HSE06 calculations performed in the unnamed plane-wave code provide the densities of states near the Fermi level of the 13 crystals that contain vanadium collected here. Prior to these calculations, all structures were relaxed with r2SCAN. Of the quantities in the table, the mean atomic mass alone is fixed by the formula and is not a calculated result.

```json
[
  {"crystal": "Ta2Nb2VN5", "structure": "P-6m2", "DOS within 0.2 eV of the Fermi level (states/eV per atom)": 0.029, "mean atomic mass (u)": 67},
  {"crystal": "NbVN2", "structure": "Pmm2", "DOS within 0.2 eV of the Fermi level (states/eV per atom)": 0.053, "mean atomic mass (u)": 43},
  {"crystal": "Ti2Ta2VN5", "structure": "P-6m2", "DOS within 0.2 eV of the Fermi level (states/eV per atom)": 0.362, "mean atomic mass (u)": 58},
  {"crystal": "ZrV2CN2", "structure": "Imm2", "DOS within 0.2 eV of the Fermi level (states/eV per atom)": 0.408, "mean atomic mass (u)": 39},
  {"crystal": "V2InN", "structure": "P6_3/mmc", "DOS within 0.2 eV of the Fermi level (states/eV per atom)": 0.528, "mean atomic mass (u)": 58},
  {"crystal": "V3W5", "structure": "Im-3m", "DOS within 0.2 eV of the Fermi level (states/eV per atom)": 0.536, "mean atomic mass (u)": 134},
  {"crystal": "V3Cu", "structure": "Pm-3n", "DOS within 0.2 eV of the Fermi level (states/eV per atom)": 0.573, "mean atomic mass (u)": 54},
  {"crystal": "V7Pt", "structure": "Im-3m", "DOS within 0.2 eV of the Fermi level (states/eV per atom)": 0.669, "mean atomic mass (u)": 69},
  {"crystal": "VRh8", "structure": "I4/mmm", "DOS within 0.2 eV of the Fermi level (states/eV per atom)": 0.730, "mean atomic mass (u)": 97},
  {"crystal": "V3Ni", "structure": "Pm-3n", "DOS within 0.2 eV of the Fermi level (states/eV per atom)": 0.766, "mean atomic mass (u)": 53},
  {"crystal": "VW", "structure": "Fd-3m", "DOS within 0.2 eV of the Fermi level (states/eV per atom)": 0.782, "mean atomic mass (u)": 117},
  {"crystal": "V3Mo", "structure": "Cmcm", "DOS within 0.2 eV of the Fermi level (states/eV per atom)": 1.005, "mean atomic mass (u)": 62},
  {"crystal": "V6Mo", "structure": "R-3", "DOS within 0.2 eV of the Fermi level (states/eV per atom)": 1.013, "mean atomic mass (u)": 57}
]
```

Density of states near the Fermi level and mean atomic mass do not appear to be related in any clear way here. The mean density of states near the Fermi level is 0.276 states/eV per atom for the 5 crystals that contain nitrogen and 0.759 states/eV per atom for all other crystals in the table. A similar density of states near the Fermi level does not imply a similar mean atomic mass: V2InN and V3W5 agree closely in density of states near the Fermi level (0.528 states/eV per atom and 0.536 states/eV per atom), yet their mean atomic masses are 58 u and 134 u. The highest density of states near the Fermi level in the table belongs to V6Mo (1.013 states/eV per atom), the lowest density of states near the Fermi level to Ta2Nb2VN5 (0.029 states/eV per atom).

Whether each of these crystals can actually be made is not established by such calculations. Some are known only on paper.